The table lists the bulk modulus, formation energy and lattice parameter a of 9 crystals with the Heusler structure, calculated with PET-OMAD-S in UPET 0.3.1.

| crystal | bulk modulus (GPa) | formation energy (eV/atom) | a (Å) |
|---|---|---|---|
| HfGaPd2 | 158 | -0.75 | 6.34 |
| HfAlPd2 | 158 | -0.83 | 6.35 |
| HfInPd2 | 151 | -0.72 | 6.51 |
| LiAl2Ir | 131 | -0.70 | 5.99 |
| LiZn2Ru | 121 | -0.09 | 5.92 |
| LiGa2Pt | 111 | -0.63 | 6.08 |
| LuTlCu2 | 90 | -0.14 | 6.52 |
| Y2AgAu | 80 | -0.61 | 7.12 |
| KLi2Sb | 26 | -0.53 | 7.11 |

When we move to crystals whose formation energy is higher, the bulk modulus mostly becomes lower. The tendency does not hold for LiZn2Ru and Y2AgAu. Although LiZn2Ru has a higher formation energy (-0.09 eV/atom against -0.61 eV/atom), its bulk modulus is higher than that of Y2AgAu (121 GPa against 80 GPa).